The unnamed code was used with r2SCAN to calculate the distance to the site's neighbours and change in volume per atom of the 9 point defects in crystals that contain tellurium tabulated below.

| crystal | crystal structure | defect | mean distance to neighbours (Å) | change in volume (%) |
|---|---|---|---|---|
| BeTe | zinc blende | 12.5% S | 2.231 | −4.8 |
| Sr2NiTeO6 | I4/m | K-doped, cell of 50 atoms | 2.782 | −0.5 |
| InCuTe2 | I-42d | Zn-doped, cell of 32 atoms | 2.668 | 1.7 |
| Cd2TeS | P3m1 | 25% Sb, +3% biaxial strain in the (0001) plane | 2.781 | 1.8 |
| ReMoTe2S2 | Imm2 | 12.5% N | 1.996 | −0.8 |
| GaIn3Te4 | I-42m | Al-doped, cell of 32 atoms | 2.653 | 0.2 |
| Mg2CdHgTe4 | P3m1 | Ga-doped, cell of 32 atoms | 2.754 | −0.1 |
| CuAgHgGeTe4 | I-4 | Sb-doped, cell of 32 atoms | 2.861 | 1.9 |
| MgZn5Te3S3 | Pm | Cu-doped, cell of 24 atoms | 2.478 | −1.3 |

As a rule, though not without exception, a larger change in volume per atom is accompanied by a larger distance to the site's neighbours in this set. The trend does not hold for Zn-doped InCuTe2 and K-doped Sr2NiTeO6. Although Zn-doped InCuTe2 has the larger change in volume per atom of the two (1.7 % versus −0.5 %), its distance to the site's neighbours of 2.668 Å is smaller than that of K-doped Sr2NiTeO6 (2.782 Å). Across the set, distance to the site's neighbours ranges from 1.996 Å for ReMoTe2S2 with 12.5% N to 2.861 Å for Sb-doped CuAgHgGeTe4.